Each row gives effective electron mass, band gap and effective hole mass for one of 7 crystals of space group Cmm2. The numbers were calculated with mBJ, using VASP. The geometries come from an earlier relaxation with r2SCAN.

| crystal | electron mass (mₑ) | band gap (eV) | hole mass (mₑ) |
|---|---|---|---|
| ZrHf2SiO8 | 1.2 | 4.147 | 2.6 |
| Zr2HfTiO8 | 1.4 | 3.513 | 2.4 |
| MgCdB4H16 | 0.8 | 6.799 | 2.7 |
| Sr2Ca2As2O | 0.4 | 1.839 | 0.5 |
| Hf2SiSnO8 | 0.6 | 4.811 | 2.4 |
| AlIn3As2P2 | 0.1 | 1.501 | 0.3 |
| AlIn3Sb2P2 | 0.1 | 0.725 | 0.2 |

In this table, band gap and effective hole mass tend to rise together. An example against the trend: Hf2SiSnO8 has a band gap of 4.811 eV, ZrHf2SiO8 one of 4.147 eV. The effective hole mass of Hf2SiSnO8 is 2.4 mₑ, which is smaller than 2.6 mₑ for ZrHf2SiO8. MgCdB4H16 has the largest band gap here (6.799 eV). AlIn3Sb2P2 has the smallest (0.725 eV).